### Computed distance to the site's neighbours and change in volume per atom of point defects in crystals that contain lead

Computed values of the distance to the site's neighbours and change in volume per atom are given for 8 point defects in crystals that contain lead. We used PET-OMat-S within UPET.

\begin{tabular}{lrrrr}
\hline
crystal & crystal structure & defect & mean distance to neighbours (Å) & change in volume (\%) \\
\hline
MgPbSeS & R3m & Au-doped, cell of 28 atoms & 2.7723 & 1.03 \\
PbTe & rock salt & Zn-doped, cell of 32 atoms & 3.2049 & 0.38 \\
Ti4HgPbC2 & P-6m2 & Bi-doped, cell of 32 atoms & 3.1202 & 0.25 \\
TaAlPb2O6 & P4/mmm & W-doped, cell of 40 atoms & 1.9910 & 0.02 \\
Si4PbC5 & P3m1 & N-doped, cell of 30 atoms & 1.9708 & -0.19 \\
Si5Ge6Pb & P3m1 & P-doped, cell of 36 atoms & 2.5511 & -0.32 \\
Si5PbC6 & Cm & P-doped, cell of 24 atoms & 1.8992 & -0.68 \\
Ag5Pb2O6 & P-31m & Sn-doped, cell of 26 atoms & 2.1390 & -1.90 \\
\hline
\end{tabular}

Crystals with a larger change in volume per atom tend to have a larger distance to the site's neighbours. The trend is not strict. Compare W-doped TaAlPb2O6 with P-doped Si5Ge6Pb. The change in volume per atom is larger for W-doped TaAlPb2O6 (0.02 % against −0.32 %). The distance to the site's neighbours is smaller for W-doped TaAlPb2O6 (1.9910 Å against 2.5511 Å). N-doped Si4PbC5 and Sn-doped Ag5Pb2O6 form one more exception. The larger change in volume per atom belongs to N-doped Si4PbC5 (−0.19 %, compared with −1.90 % for Sn-doped Ag5Pb2O6). The distance to the site's neighbours of N-doped Si4PbC5, at 1.9708 Å, is smaller than the 2.1390 Å found for Sn-doped Ag5Pb2O6.